### Crystals of the Cu3Au type: volume per atom, bulk modulus and maximum zone-centre phonon frequency without LO shift

Each row of the table is one of 11 crystals of the Cu3Au type. The columns give the volume per atom, bulk modulus and maximum zone-centre phonon frequency without LO shift. These are results of PBEsol calculations in SIESTA 5.4.2.

| crystal | volume per atom (Å³) | bulk modulus (GPa) | max. phonon at Γ, no LO shift (cm⁻¹) |
|---|---|---|---|
| TiZn3 | 14.170 | 131.7 | 283.0 |
| NaSn3 | 25.888 | 41.5 | 174.1 |
| LiIn3 | 22.608 | 39.5 | 257.9 |
| NaTl3 | 27.337 | 30.0 | 144.4 |
| YGa3 | 18.835 | 73.5 | 206.8 |
| LaIn3 | 26.157 | 57.5 | 145.7 |
| Mg3Pd | 18.126 | 67.1 | 338.6 |
| TaCu3 | 13.211 | 184.1 | 190.3 |
| ScGa3 | 16.781 | 86.4 | 269.6 |
| MgIn3 | 24.014 | 44.6 | 180.2 |
| LaGe3 | 21.235 | 72.4 | 184.7 |

As a rule, a higher bulk modulus goes with a smaller volume per atom in this table. The tendency does not hold for LaIn3 and LiIn3. The bulk modulus of LaIn3 is 57.5 GPa, that of LiIn3 is 39.5 GPa. The volume per atom of LaIn3 is 26.157 Å³, that of LiIn3 is 22.608 Å³, so it is larger for LaIn3.